### Computed values for point defects in crystals that contain niobium: density of states near the Fermi level and defect formation energy

This table gives 12 point defects in crystals that contain niobium and their density of states near the Fermi level and defect formation energy. All values come from PBE+D3(BJ) calculations run in VASP.

| crystal | crystal structure | defect | DOS within 0.4 eV of the Fermi level (states/eV per atom) | defect formation energy (eV) |
|---|---|---|---|---|
| TaNb3Se8 | P3m1 | Se interstitial, cell of 37 atoms | 0.6 | 1.459 |
| TaNbW2Se8 | P-6m2 | Se vacancy (site 4 of 4), cell of 35 atoms | 0.4 | 3.095 |
| Nb2WMoSe8 | Pmm2 | Se vacancy (next to 2 Mo and 1 Nb), cell of 23 atoms | 0.5 | 3.021 |
| TaNbSe3S | P3m1 | S-on-Ta antisite (next to 6 Se), cell of 36 atoms | 0.6 | 3.912 |
| NbMoS4 | P-6m2 | S-on-Nb antisite, cell of 24 atoms | 0.2 | 4.672 |
| NbWMo2S8 | P3m1 | S vacancy (site 4 of 8), cell of 35 atoms | 0.2 | 2.844 |
| NbWS4 | R3m | S-on-W antisite, cell of 24 atoms | 0.5 | 5.828 |
| NbVS4 | P-6m2 | S vacancy (next to 3 V), cell of 23 atoms | 0.6 | 1.944 |
| TaNbPdS6 | Cm | Nb interstitial, cell of 28 atoms | 0.3 | -0.858 |
| NbMoSe4 | P-6m2 | Se-on-Nb antisite, cell of 24 atoms | 0.2 | 3.866 |
| NbMo3S8 | P-6m2 | H interstitial, cell of 37 atoms | 0.3 | 1.271 |
| NbSnS4 | P3m1 | S interstitial, cell of 25 atoms | 0.3 | 0.859 |

These crystals show no clear trend in the density of states near the Fermi level with the defect formation energy. The S-on-W antisite in NbWS4 has the highest defect formation energy in the table (5.828 eV). The lowest belongs to the Nb interstitial in TaNbPdS6 (-0.858 eV). The defect energies assume neutral defects. Atoms are exchanged with the pure elements.